Crystals of space group P6_3/m that contain oxygen compared by formation energy, maximum atomic spin moment, band gap on the k-point mesh and volume per atom

We calculate the formation energy, maximum atomic spin moment, band gap on the k-point mesh and volume per atom of 14 crystals of space group P6_3/m that contain oxygen with PBE+U in VASP 6.6.1 and collect the values in the table below. A gap below 0.1 eV counts as zero. We cannot tell from such calculations whether each of these crystals can be made, and some exist only on paper.

```
crystal	formation energy (eV/atom)	max. spin moment of an atom (μB)	gap on the k-point mesh (eV)	volume per atom (Å³)
Mn2Te3O9	-1.60	4.1	0.0	17.0
Mn2Se3O9	-1.48	4.2	0.0	16.1
Ni2S3O9	-1.47	1.8	0.6	14.3
Mn2S3O9	-1.77	4.4	0.6	15.6
Co2Te3O9	-1.34	3.1	1.3	15.7
Rb2VGe3O9	-2.22	1.0	1.7	15.3
K2VGe3O9	-2.23	1.0	1.8	14.8
Rb2VSi3O9	-2.92	1.0	1.8	14.1
Ba4V2O9	-2.93	0.0	2.2	16.7
Na2MnGe3O9	-2.02	3.1	2.3	13.4
Ba2Sr2V2O9	-2.94	0.0	2.5	16.2
Ca4V2O9	-3.02	0.0	2.5	13.2
Cr2Se3O9	-1.64	2.9	3.2	15.2
Gd3WCl3O6	-3.09	6.8	3.4	15.2
```

In most pairs of crystals, the one with the larger band gap on the k-point mesh has the lower formation energy. Cr2Se3O9 and Rb2VSi3O9 go against this tendency: Cr2Se3O9 has the larger band gap on the k-point mesh (3.2 eV against 1.8 eV), yet its formation energy is higher (-1.64 eV/atom against -2.92 eV/atom). Crystals that contain manganese (4 of them) reach a mean band gap on the k-point mesh of 0.7 eV, against 2.1 eV for the rest.